Below are 8 crystals of space group F-43m that contain aluminium with their density, formation energy and lattice parameter a. All values come from SCAN calculations run in VASP 6.6.1.

| crystal | density (g/cm³) | formation energy (eV/atom) | a (Å) |
|---|---|---|---|
| KAl2Ga | 3.1 | 0.30 | 7.038 |
| HfTaAl4 | 8.0 | -0.33 | 7.283 |
| HfTiAl4 | 5.7 | -0.41 | 7.319 |
| ZrHfAl4 | 6.1 | -0.53 | 7.447 |
| LaTiAlGeO6 | 5.7 | -2.98 | 7.619 |
| LaTiAlSnO6 | 6.3 | -3.07 | 7.686 |
| LaTiAlPbO6 | 7.5 | -3.15 | 7.702 |
| BaLaTiAlO6 | 6.3 | -3.56 | 7.782 |

At the two ends of the lattice parameter a range are BaLaTiAlO6, with 7.782 Å, and KAl2Ga, with 7.038 Å. Ranking the crystals by lattice parameter a gives the reverse sequence of ranking them by formation energy. Among the 4 crystals that contain lanthanum, the lattice parameter a averages 7.697 Å. The other crystals average 7.272 Å. Going down the group, the lattice parameter a rises at each step: LaTiAlGeO6 7.619 Å, LaTiAlSnO6 7.686 Å, LaTiAlPbO6 7.702 Å.